Point defects in crystals that contain bromine: gap between filled and empty levels and distance to the site's neighbours

The table lists the gap between filled and empty levels and distance to the site's neighbours of 8 point defects in crystals that contain bromine, calculated with r2SCAN+D3(BJ) in VASP.

| crystal | crystal structure | defect | gap between filled and empty levels (eV) | mean distance to neighbours (Å) |
|---|---|---|---|---|
| NbBr4 | C2/m | 12.5% Te | 0.420 | 2.668 |
| SbBr3 | R-3 | Pb-doped, cell of 32 atoms | 0.000 | 3.018 |
| BeBr2 | Ibam | 12.5% Se | 1.382 | 2.200 |
| BiBr3 | C2/m | Sn-doped, cell of 32 atoms | 0.352 | 2.792 |
| Bi2BrClO2 | P4mm | Cd-doped, cell of 24 atoms | 0.000 | 2.379 |
| BiSBr | Pnma | Cl-doped, cell of 24 atoms | 2.284 | 2.896 |
| BrF3 | Cmc2_1 | 12.5% Te | 0.166 | 1.863 |
| H6C6Br3N | P2_1/m | I-doped, cell of 32 atoms | 3.706 | 2.100 |

Sorting by the gap between filled and empty levels does not give any clear pattern in the distance to the site's neighbours.